For 12 point defects in crystals that contain mercury, the substitution energy and maximum gap near the Fermi level were calculated with PBEsol, using VASP, and the results are collected in the following table.

| crystal | crystal structure | defect | substitution energy (eV) | max. gap near the Fermi level (eV) |
|---|---|---|---|---|
| Na4HgP2 | R-3m | As-doped, cell of 28 atoms | -0.10 | 0.864 |
| Zn3HgS4 | Pm | Sb-doped, +2% biaxial strain in the (010) plane, cell of 32 atoms | 2.79 | 0.729 |
| Cu6Hg3As4S12 | R3 | P-doped, cell of 25 atoms | 0.82 | 0.303 |
| Zn2CdHgS4 | P3m1 | Cu-doped, cell of 32 atoms | 1.58 | 0.691 |
| Cd2HgS3 | P3m1 | Zn-doped, cell of 36 atoms | -1.19 | 0.473 |
| HgTe | P3_221 | Sb-doped, +2.25% biaxial strain in the (0001) plane, cell of 24 atoms | 0.61 | 0.255 |
| Cu2HgBr4 | I-42m | Ag-doped, cell of 35 atoms | 0.14 | 0.277 |
| Mg2HgTe2Se | I-4m2 | Cu-doped, cell of 30 atoms | 0.73 | 0.735 |
| CdHgS2 | P3m1 | Cl-doped, cell of 36 atoms | -0.13 | 0.252 |
| Zn2HgS3 | P3m1 | Se-doped, cell of 36 atoms | 0.25 | 0.211 |
| Cu2HgSiS4 | Pmn2_1 | Ga-doped, cell of 32 atoms | 0.04 | 0.387 |
| Cd5HgS6 | Pm | Al-doped, cell of 24 atoms | -0.38 | 0.718 |

Within this set of crystals, the maximum gap near the Fermi level does not appear to depend on the substitution energy in any systematic way. At the extremes of the table are Sb-doped Zn3HgS4, whose substitution energy of 2.79 eV is the highest substitution energy listed, and Zn-doped Cd2HgS3, whose substitution energy of -1.19 eV is the lowest substitution energy. A mean substitution energy of 1.54 eV is found for the 3 crystals that contain zinc, as against 0.06 eV for the rest of the table. These defects are neutral. In each case the energy is for atoms exchanged with the pure elements.